**A comparison of mean nearest-neighbour distance and elastic constant C33 among crystals of space group P3m1**

Here we give the mean nearest-neighbour distance and elastic constant C33 for 13 crystals of space group P3m1. These are calculated values, obtained with PET-OMat-S in UPET 0.3.1.

| crystal | mean nearest-neighbour distance (Å) | C33 (GPa) |
|---|---|---|
| AlInB4N6 | 1.633 | 671.87 |
| Ga2B3SbN6 | 1.713 | 404.47 |
| TiNbVN3 | 2.134 | 385.18 |
| Ga2InN3 | 2.006 | 322.23 |
| FeNiPt2 | 2.556 | 311.07 |
| CoNi3SiGe | 2.344 | 310.45 |
| Al2B2SbN3 | 1.749 | 281.50 |
| MgCuO2 | 2.033 | 256.57 |
| PtSnPb4C4 | 2.338 | 191.27 |
| Al2GaAs2N | 2.203 | 172.68 |
| CoCuSnBi | 2.588 | 130.33 |
| Zn3Hg3SeS5 | 2.427 | 106.52 |
| SiGe2Pb3 | 2.755 | 79.79 |

- The mean nearest-neighbour distance ranges from 1.633 Å for AlInB4N6 to 2.755 Å for SiGe2Pb3.
- On the whole, the higher the elastic constant C33, the smaller the mean nearest-neighbour distance.
- Compare FeNiPt2 and Al2GaAs2N. The elastic constant C33 of FeNiPt2 (311.07 GPa) is higher than that of Al2GaAs2N (172.68 GPa), but the mean nearest-neighbour distance of FeNiPt2 (2.556 Å) is larger than that of Al2GaAs2N (2.203 Å).
- The same kind of exception appears for TiNbVN3 and Al2B2SbN3. With 385.18 GPa, TiNbVN3 has a higher elastic constant C33 than Al2B2SbN3, which has 281.50 GPa. Even so, the mean nearest-neighbour distance of TiNbVN3 (2.134 Å) is larger than that of Al2B2SbN3 (1.749 Å).